Crystals that contain barium: calculated band gaps

The following table gives calculated values for the band gaps of 15 crystals that contain barium. The calculations were carried out in VASP with SCAN. Before these calculations were made, the structures were relaxed with PBE. Only the mean atomic mass is not a calculated quantity here, as it follows from the formula.

```
crystal,band gap (eV),mean atomic mass (u)
Ba3WS6 (Fm-3m),0.28,79
BaCaZr2O6 (P4/mmm),3.72,46
BaZr2PbO6 (Pmm2),3.75,62
BaSrZrTiO6 (Pmmm),2.68,46
Ba2Bi (I4/mmm),0.00,161
BaSrInBiSe6 (F-43m),0.00,102
BaZrO3 (I4/mcm),3.67,55
BaClF (P4/nmm),5.97,64
BaSrTi2O6 (Cm),2.73,42
Ba2ZrTiO6 (Amm2),3.24,51
BaZrHfSnO6 (R3m),3.49,62
BaCaHf2O6 (P4mm),3.91,63
BaAl2SnO6 (P4/mmm),0.00,41
BaLi4N2 (I4_1/amd),1.00,28
Ba2Ru2N3F3 (Fmm2),0.00,58
```

In this table, band gap and mean atomic mass show no clear relation to each other. Averaged over the 6 crystals that contain zirconium, the band gap comes to 3.43 eV, compared with 1.54 eV for the others.